**Volume per atom and density across a set of crystals that contain scandium**

The table summarizes PET-OMat-S results from UPET 0.3.1 for the volume per atom and density of 10 crystals that contain scandium. The mean atomic mass is not a calculated result but follows directly from the chemical formula.

```
crystal,structure,volume per atom (Å³),mean atomic mass (u),density (g/cm³)
Sc5Sn3,P6_3/mcm,23.57,72.61,5.117
Sc2Nb2AgAu,Cm,19.37,96.76,8.295
ScAuO2,P6_3/mmc,14.20,68.48,8.010
ScZrNi3Ru3,P-4m2,14.17,76.93,9.018
ScTaPb2O6,Fm-3m,13.79,73.63,8.864
Lu2YScO6,R32,13.74,57.98,7.010
Sc4AlN5,I4/mmm,11.03,27.68,4.167
ScTaN2,P6_3/mmc,10.88,63.48,9.684
Sc2AlN3,C2/m,10.59,26.49,4.154
Sc3B5N8,Cm,9.56,18.81,3.269
```

The largest volume per atom in the table belongs to Sc5Sn3 (23.57 Å³), and the smallest to Sc3B5N8 (9.56 Å³). Broadly, crystals with a larger volume per atom also tend to have a higher mean atomic mass.

Still, there are departures from the trend, such as Sc5Sn3 and ScZrNi3Ru3. Here Sc5Sn3 has the larger volume per atom, at 23.57 Å³ against 14.17 Å³, while its mean atomic mass is lower, at 72.61 u against 76.93 u. Compare Sc4AlN5 (volume per atom 11.03 Å³, mean atomic mass 27.68 u) with ScTaN2 (volume per atom 10.88 Å³, mean atomic mass 63.48 u): nearly equal in volume per atom, yet clearly apart in mean atomic mass. On average, the volume per atom comes to 10.52 Å³ for the 4 crystals that contain nitrogen and to 16.47 Å³ for the others.